Below are 9 crystals that contain arsenic. The transverse speed of sound, elastic constant C44 and longitudinal speed of sound shown for them are GFN1-xTB results from tblite.

```json
[
  {"crystal": "In4As3P (R3m)", "transverse speed of sound (km/s)": 1.71, "C44 (GPa)": 13.2, "longitudinal speed of sound (km/s)": 3.8},
  {"crystal": "GaInAsP (P3m1)", "transverse speed of sound (km/s)": 2.34, "C44 (GPa)": 21.8, "longitudinal speed of sound (km/s)": 4.5},
  {"crystal": "Ga7SbAs5P (R3m)", "transverse speed of sound (km/s)": 2.33, "C44 (GPa)": 24.4, "longitudinal speed of sound (km/s)": 4.4},
  {"crystal": "Al4Ga3As7 (R3m)", "transverse speed of sound (km/s)": 2.55, "C44 (GPa)": 25.6, "longitudinal speed of sound (km/s)": 4.8},
  {"crystal": "Al5InAsP5 (R3)", "transverse speed of sound (km/s)": 3.28, "C44 (GPa)": 25.7, "longitudinal speed of sound (km/s)": 6.1},
  {"crystal": "AlGa4As4P (R3m)", "transverse speed of sound (km/s)": 2.61, "C44 (GPa)": 27.3, "longitudinal speed of sound (km/s)": 4.7},
  {"crystal": "Ga4SbAs2P (I-42m)", "transverse speed of sound (km/s)": 2.45, "C44 (GPa)": 37.5, "longitudinal speed of sound (km/s)": 4.5},
  {"crystal": "AlAs (zinc blende)", "transverse speed of sound (km/s)": 2.66, "C44 (GPa)": 37.7, "longitudinal speed of sound (km/s)": 5.2},
  {"crystal": "In4AsP3 (R-3m)", "transverse speed of sound (km/s)": 2.65, "C44 (GPa)": 93.0, "longitudinal speed of sound (km/s)": 4.9}
]
```

The elastic constant C44 and the transverse speed of sound tend to move together. A higher elastic constant C44 usually comes with a higher transverse speed of sound. There can be exceptions. Ga4SbAs2P and Al5InAsP5 break the pattern. The elastic constant C44 of Ga4SbAs2P is higher: 37.5 GPa against 25.7 GPa. But its transverse speed of sound is lower: 2.45 km/s against 3.28 km/s. Al4Ga3As7 and Al5InAsP5 almost match in elastic constant C44: 25.6 GPa against 25.7 GPa. In transverse speed of sound they differ clearly: 2.55 km/s against 3.28 km/s. In4AsP3 has the highest elastic constant C44 here, 93.0 GPa. In4As3P has the lowest, 13.2 GPa.

These numbers do not show which crystals can actually be made. A few of them exist only on paper.